## Electron affinity, ionisation energy and minimum direct gap across films that contain phosphorus

For 9 films that contain phosphorus, the electron affinity, ionisation energy and minimum direct gap given here were computed with SCAN, using VASP. All structures were first relaxed with r2SCAN, and the properties were then calculated on those geometries.

| crystal | crystal structure | film | electron affinity (eV) | ionisation energy (eV) | minimum direct gap (eV) |
|---|---|---|---|---|---|
| In3SbAsP(010) | Cm | 6.5 Å | 4.4 | 5.054 | 1.0 |
| In2AsP(11-20) | R3m | 6.3 Å | 4.5 | 5.258 | 1.1 |
| MgGeP2(110) | I-42d | 8.2 Å | 4.4 | 5.605 | 1.3 |
| Al6SbAs3P2(010) | Cm | 6.1 Å | 4.4 | 5.525 | 1.4 |
| Ba2PCl(11-20) | R-3m | 9.2 Å | 1.5 | 3.026 | 1.5 |
| B3P2N(100) | Imm2 | 9.0 Å | 4.5 | 5.883 | 1.7 |
| AlP(110) | zinc blende | 17.4 Å | 4.5 | 5.974 | 1.8 |
| AlGa2As2P(010) | Cm | 4.0 Å | 3.7 | 5.704 | 2.2 |
| Al4GaAsP4(11-20) | R3m | 3.9 Å | 3.7 | 6.159 | 2.5 |

No crystal here exceeds Al4GaAsP4(11-20) in minimum direct gap, and none falls below In3SbAsP(010), whose value of 1.0 eV compares with 2.5 eV for Al4GaAsP4(11-20). Crystals with a higher ionisation energy tend to have a larger minimum direct gap as well, though the trend is not strict. Compare In2AsP(11-20) with Ba2PCl(11-20). The former has the higher ionisation energy, 5.258 eV against 3.026 eV, but its minimum direct gap is smaller, 1.1 eV against 1.5 eV.